The table below lists the calculated minimum direct gap and volume per atom of 15 crystals of space group P3m1. All values were obtained with r2SCAN+rVV10 in the unnamed plane-wave code.

| crystal | minimum direct gap (eV) | volume per atom (Å³) |
|---|---|---|
| SbAs5Te7Se2 | 0.15 | 27.65 |
| Bi5SbTe7Se2 | 0.21 | 33.22 |
| GeBi3SbSe7 | 0.51 | 27.44 |
| GeBi3SbTe7 | 0.65 | 33.01 |
| ScGe2SbSe5 | 0.75 | 23.90 |
| GeBi3SbS7 | 0.82 | 24.68 |
| WSeS | 0.95 | 19.35 |
| ZrSeS | 1.02 | 24.24 |
| SnC | 1.06 | 15.95 |
| W4SeS7 | 1.40 | 18.42 |
| AgGaS2 | 1.50 | 18.61 |
| SiPbN2 | 1.65 | 15.15 |
| Hf2SeS3 | 1.71 | 23.06 |
| BeCdTeSe | 1.72 | 25.23 |
| SiGePb2N4 | 1.90 | 15.81 |

Crystals with a larger minimum direct gap tend to have a smaller volume per atom. Compare BeCdTeSe with WSeS. The minimum direct gap is larger for BeCdTeSe (1.72 eV against 0.95 eV), but the volume per atom of BeCdTeSe is larger (25.23 Å³ against 19.35 Å³).

The mean minimum direct gap is 0.52 eV among the 6 crystals that contain antimony and 1.43 eV among the rest. Along GeBi3SbS7 0.82 eV, GeBi3SbSe7 0.51 eV, GeBi3SbTe7 0.65 eV, in which only one element changes down its group, the minimum direct gap follows no steady trend.